The table below lists the electron affinity, band gap and ionisation energy of 9 films that contain niobium, all calculated with LDA in SIESTA. The structures used here were relaxed beforehand with a different method, PBE.

```
crystal	crystal structure	film	electron affinity (eV)	band gap (eV)	ionisation energy (eV)
HfNbO4(010)	Pmmn	7.2 Å	3.54	0.16	3.703
Nb3N5(001)	Cmcm	15.5 Å	4.11	0.81	4.913
LiNbS3(11-20)	R3c	12.6 Å	5.33	0.85	6.183
TaNbO5(010)	P2_1/m	7.7 Å	4.38	2.25	6.625
NbNO(001)	P2_1/c	10.3 Å	5.43	1.53	6.956
Li2NbBiO6(11-20)	R-3	7.9 Å	6.46	0.77	7.226
LiNbO3(11-20)	R3c	7.8 Å	4.44	2.92	7.365
YNbO4(001)	P2/c	5.3 Å	3.46	3.97	7.434
Li2TaNbO6(010)	Amm2	13.3 Å	4.73	3.14	7.862
```

The highest ionisation energy belongs to Li2TaNbO6(010), at 7.862 eV. At the other end sits HfNbO4(010), whose ionisation energy of 3.703 eV is the lowest in the table. One trend stands out: when the band gap is larger, the ionisation energy is in most cases higher too. Looking closely, LiNbS3(11-20) and Li2NbBiO6(11-20) do not fit the pattern. The band gap is 0.85 eV for LiNbS3(11-20) and 0.77 eV for Li2NbBiO6(11-20), while the ionisation energy is 6.183 eV for LiNbS3(11-20) and 7.226 eV for Li2NbBiO6(11-20), so the ionisation energy of LiNbS3(11-20) is lower. On average, the ionisation energy is 7.159 eV for the 4 crystals that contain lithium and 5.926 eV for the remaining ones.